# A table of calculated outward shift of the neighbours and defect formation energy for point defects in crystals that contain platinum

We calculated the outward shift of the neighbours and defect formation energy of 9 point defects in crystals that contain platinum with PBE, using VASP 6.6.1, and collected the results in the table below.

```
crystal	crystal structure	defect	mean outward shift of neighbours (Å)	defect formation energy (eV)
PdPt2	CdI2 type	Pt-on-Pd antisite, cell of 27 atoms	0.001	0.1
AlPt	P2_13	Al vacancy, cell of 31 atoms	0.009	0.9
Pd2Pt	P-3m1	Pt vacancy, cell of 23 atoms	-0.036	1.0
Pt3Te5Se	R3	Pt-on-Te antisite (site 1 of 3), cell of 36 atoms	-0.091	1.1
PdPt	P4/mmm	Pt vacancy, cell of 31 atoms	-0.043	1.2
NiPt3Si4	I4mm	Pt vacancy (6-fold site), cell of 31 atoms	-0.059	2.1
ZrPtSi	Pnma	Zr vacancy, cell of 23 atoms	-0.031	3.8
HfPtSi	Pnma	Si-on-Hf antisite, cell of 24 atoms	-0.003	4.0
Pt2Si	I4/mmm	Pt-on-Si antisite, cell of 24 atoms	0.122	4.6
```

Of the crystals listed, the Pt-on-Si antisite in Pt2Si had the largest outward shift of the neighbours (0.122 Å) and the Pt-on-Te antisite in Pt3Te5Se the smallest (−0.091 Å). Within this set of crystals, the outward shift of the neighbours showed no clear dependence on the defect formation energy. The defects considered carried no charge, and their energies were given relative to the pure elements with which atoms were exchanged.